The table lists the band gaps of 7 crystals that contain magnesium, calculated with LDA in CP2K. The calculations start from structures previously relaxed with PBE+D3(BJ). No calculation enters the mean atomic mass, which is fixed by the chemical formula.

```
crystal	band gap (eV)	mean atomic mass (u)
MgCdAsCl (P-6m2)	0.0	61.8
MgSn5O6 (Cm)	0.7	59.5
MgSe3N (R-3)	0.0	55.0
MgSnO2 (P2_1/m)	1.6	43.8
Mg3CuCl8 (P2/m)	0.0	35.0
MgO (rock salt)	4.5	20.2
Mg4H2O5 (P-3m1)	4.2	16.3
```

For the 4 crystals that contain oxygen, the mean band gap is 2.8 eV. The remaining crystals average 0.0 eV. Crystals with a higher mean atomic mass tend to have a smaller band gap. The trend does not hold for MgSn5O6 and Mg3CuCl8. Although the mean atomic mass of MgSn5O6 is higher (59.5 u compared with 35.0 u), its band gap is larger, at 0.7 eV against 0.0 eV.